Calculated layer spacing, effective electron mass and ionisation energy for sheets that contain oxygen

This report covers 13 sheets that contain oxygen. Their layer spacing, effective electron mass and ionisation energy were obtained from rev-vdW-DF2 calculations carried out with VASP.

| crystal | form | layer spacing (Å) | electron mass (mₑ) | ionisation energy (eV) |
|---|---|---|---|---|
| CdH2O2 | 3 layers | 4.6290 | 0.311 | 4.5 |
| GeO | 3 layers | 4.4269 | 0.368 | 5.1 |
| MoO3 | 2 layers | 7.1829 | 0.609 | 8.7 |
| Tl4O3 | 2 layers | 10.4126 | 0.345 | 4.7 |
| MgH2O2 | 2 layers | 4.6693 | 0.802 | 4.6 |
| MgSnO2 | 2 layers | 10.4370 | 0.558 | 5.1 |
| PtO2 | 3 layers | 4.1234 | 0.981 | 7.2 |
| Sb2S2O | 2 layers | 5.3305 | 1.136 | 5.4 |
| NiH2O2 | 3 layers | 4.4869 | 0.805 | 2.6 |
| V2Sn3O8 | 3 layers | 6.7172 | 2.538 | 5.8 |
| Tl2O | 4 layers | 6.3794 | 0.427 | 4.9 |
| GeSiO3 | 2 layers | 6.6390 | 1.030 | 5.7 |
| Ge3Sb2O9 | 2 layers | 4.8055 | 1.783 | 5.8 |

For this set of crystals there is no obvious connection between the ionisation energy and the layer spacing.